Electron affinity, surface energy and ionisation energy of films that contain nitrogen

Using VASP and PBE, the electron affinity, surface energy and ionisation energy were calculated for 8 films that contain nitrogen, as listed in the table below.

| crystal | crystal structure | film | electron affinity (eV) | surface energy (J/m²) | ionisation energy (eV) |
|---|---|---|---|---|---|
| AlIn4Sb3N2(11-20) | R3m | 6.2 Å | 4.5 | 0.3 | 4.564 |
| In4As2PN(010) | Cm | 8.3 Å | 4.3 | 0.4 | 5.115 |
| Y2Sc3N5(010) | Immm | 7.0 Å | 3.1 | 1.1 | 3.329 |
| ZnGeN2(11-20) | R3m | 9.7 Å | 5.1 | 1.1 | 5.336 |
| Lu2YN3(010) | Immm | 9.6 Å | 3.0 | 1.1 | 3.247 |
| YAl3N4(010) | Cm | 6.6 Å | 2.4 | 1.2 | 4.401 |
| InAlN2(110) | I-42d | 6.7 Å | 4.3 | 1.7 | 5.211 |
| YScInN3(11-20) | P3m1 | 10.1 Å | 2.7 | 1.9 | 3.661 |

The electron affinity mostly rises along with the ionisation energy. It does not hold for YAl3N4(010) and Y2Sc3N5(010). Here the crystal with the higher ionisation energy, YAl3N4(010) (4.401 eV against 3.329 eV), is also the one whose electron affinity is smaller (2.4 eV against 3.1 eV). Splitting the table helps here: 4 crystals contain yttrium, with a mean electron affinity of 2.8 eV, against 4.5 eV for the others.